The table below lists the net spin moment per atom, band gap on the k-point mesh and volume per atom of 8 crystals that contain chromium, which we calculate with PBE+U in VASP. Gaps under 0.1 eV are given as zero.

\begin{tabular}{lrrr}
\hline
crystal & net moment per atom (μB) & gap on the k-point mesh (eV) & volume per atom (Å³) \\
\hline
Cr2FeO4 (I4\_1md) & 0.00 & 2.55 & 11.1 \\
CrInNi2O5 (Cmcm) & 0.00 & 0.82 & 12.4 \\
CrNiCu2F7 (Imma) & 0.09 & 0.00 & 12.5 \\
Na4Cr2O5 (Fddd) & 0.00 & 1.41 & 12.7 \\
Sr3Cr2WO9 (P6\_3/mmc) & 0.00 & 2.87 & 12.9 \\
Sr5Cr4FeO14 (P-3m1) & 0.08 & 0.00 & 13.7 \\
KNa3Cr2F12 (P-4m2) & 0.22 & 1.80 & 14.3 \\
SrCrAlO4 (C2) & 0.43 & 0.89 & 15.1 \\
\hline
\end{tabular}

On the whole, the volume per atom rises with the net spin moment per atom, with some exceptions. An exception is CrNiCu2F7: its net spin moment per atom of 0.09 μB is larger than that of Sr3Cr2WO9 (0.00 μB), while its volume per atom of 12.5 Å³ is smaller than that of Sr3Cr2WO9 (12.9 Å³).